### Table of density and effective electron mass across crystals that contain silicon

Using PBE in Quantum ESPRESSO, we computed the density and effective electron mass of 15 crystals that contain silicon. The table summarizes what came out.

```
crystal            density (g/cm³)  electron mass (mₑ)
SiGeSn2O8 (Pm)                 6.0               0.221
Zn4SiSnO8 (F-43m)              5.7               0.231
Si2GeSnO8 (Pmmm)               5.4               0.295
Si3Ge (P-4m2)                  3.1               0.297
HfZn2SiO6 (R3)                 6.8               0.354
SiC (P3m1)                     3.1               0.355
NaLiSi2Ge2N6 (Cm)              3.9               0.358
HfSi5N8 (I-4)                  4.8               0.456
Ba2ZrSi2O8 (P4bm)              4.4               0.499
Y2Si2O7 (C2/m)                 3.9               0.521
Rb2SiF6 (Fm-3m)                3.2               0.547
HfSi2O6 (C2)                   3.8               0.554
Si2SnO6 (C222)                 3.0               0.635
Si3GeO8 (P3)                   2.4               0.636
TiSiO4 (P-3m1)                 1.9               1.271
```

- The table shows an inverse tendency between density and effective electron mass. A higher density mostly comes with a smaller effective electron mass.
- A counterexample: Ba2ZrSi2O8 (density 4.4 g/cm³, effective electron mass 0.499 mₑ) and Si3Ge (density 3.1 g/cm³, effective electron mass 0.297 mₑ). The density of Ba2ZrSi2O8 is higher, yet its effective electron mass is larger.
- Of the crystals listed, TiSiO4 has the largest effective electron mass (1.271 mₑ) and SiGeSn2O8 has the smallest effective electron mass (0.221 mₑ).